Scope: 10 crystals that contain zirconium. Quantities: volume per atom and electron mean free path at 300 K. All were calculated with r2SCAN in the unnamed code.

| crystal | volume per atom (Å³) | electron mean free path at 300 K (nm) |
|---|---|---|
| ZrH2 (I4/mmm) | 9.156 | 15 |
| ZrNb5N6 (P-6m2) | 10.855 | 11 |
| Zr2CN (Pmmn) | 12.576 | 10 |
| ZrTiTaSi6 (P2) | 14.972 | 14 |
| ZrTiSi3Ge (C2) | 15.775 | 10 |
| Zr3Al3Cu2Pt (P-62m) | 16.931 | 6 |
| ZrAl3 (Cu3Au type) | 17.040 | 10 |
| Zr2C (CdI2 type) | 17.455 | 7 |
| Zr4O (Pm-3m) | 18.836 | 6 |
| Zr3In (I4/mmm) | 22.536 | 4 |

Crystals with a longer electron mean free path at 300 K mostly have a smaller volume per atom. An exception: Zr2C has a longer electron mean free path at 300 K than Zr3Al3Cu2Pt (7 nm, 6 nm), but a larger volume per atom (17.455 Å³, 16.931 Å³). ZrH2 has the longest electron mean free path at 300 K in the table, at 15 nm. Zr3In has the shortest, at 4 nm.